Mean nearest-neighbour distance and band gap of films that contain zinc

The following table contains calculated mean nearest-neighbour distance and band gap for 10 films that contain zinc. The calculations used PBE as implemented in the unnamed code.

| crystal | crystal structure | film | mean nearest-neighbour distance (Å) | band gap (eV) |
|---|---|---|---|---|
| Mg2ZnAg(110) | Heusler | 11.7 Å | 2.851 | 0.000 |
| Mg3ZnIn2(010) | P-62m | 19.9 Å | 3.002 | 0.000 |
| ZnAuPd2(101) | – | 9 Å, Au at the surface | 2.611 | 0.000 |
| Y2ZnPt(110) | P4/mmm | 7.5 Å | 2.970 | 0.000 |
| K4ZnSeC(11-20) | R3m | 13.8 Å | 2.619 | 0.000 |
| ZrZnAgC2(100) | I-4m2 | 4.1 Å | 2.053 | 0.000 |
| ZnSiSb2(11-20) | R3m | 4.3 Å | 2.543 | 0.673 |
| Mg2ZnO3(001) | Immm | 13.6 Å | 2.076 | 1.441 |
| Zn2Hg2TeSe2S(11-20) | R3m | 4.3 Å | 2.448 | 1.668 |
| TiZnO3(010) | Pna2_1 | 7.6 Å | 1.875 | 2.921 |

The mean nearest-neighbour distance ranges from 1.875 Å for TiZnO3(010) to 3.002 Å for Mg3ZnIn2(010). Crystals with a larger band gap generally have a smaller mean nearest-neighbour distance. Contrary to this tendency, the mean nearest-neighbour distance of ZnSiSb2(11-20) (2.543 Å) is larger than that of ZrZnAgC2(100) (2.053 Å), even though the band gap of ZnSiSb2(11-20) (0.673 eV) is larger than that of ZrZnAgC2(100) (0.000 eV).